### Crystals of three elements: net spin moments per atom

The table lists net spin moments per atom for 17 crystals of three elements, calculated with rVV10 in VASP 6.6.1. Relaxation of the structures was done earlier, with PBEsol. Mean atomic mass is not a calculated result. It follows from the formula.

```
crystal   structure  mean atomic mass (u)  net moment per atom (μB)
MnGaFe2     Heusler                    59                     0.000
MnAlFe2     Heusler                    48                     0.000
VPO4           Cmmm                    24                     0.000
SrMnBi2      I4/mmm                   140                     0.000
TiCu2Au      P4/mmm                    93                     0.129
VGeSn          Fdd2                    81                     0.213
MnFe2Sn      P4/mmm                    71                     0.231
Cu2SnO4      spinel                    44                     0.286
MnAl2Co      P4/mmm                    42                     0.360
SrRuO3       I4/mcm                    47                     0.369
Ti3Cr2N5       C2/m                    32                     0.386
AlCo2Cu2       Imm2                    54                     0.500
MnAlGe       P4/nmm                    52                     0.573
FeNi6Pt        Cmcm                    75                     0.841
BaMnAu2      P4/mmm                   147                     1.032
MnFe2Co      P4/mmm                    56                     1.792
Fe2CoPd      P4/mmm                    69                     1.852
```

Crystals that contain cobalt (4 of them) average 1.126 μB in net spin moment per atom. The others average 0.312 μB. Sorting by mean atomic mass gives no clear trend in net spin moment per atom.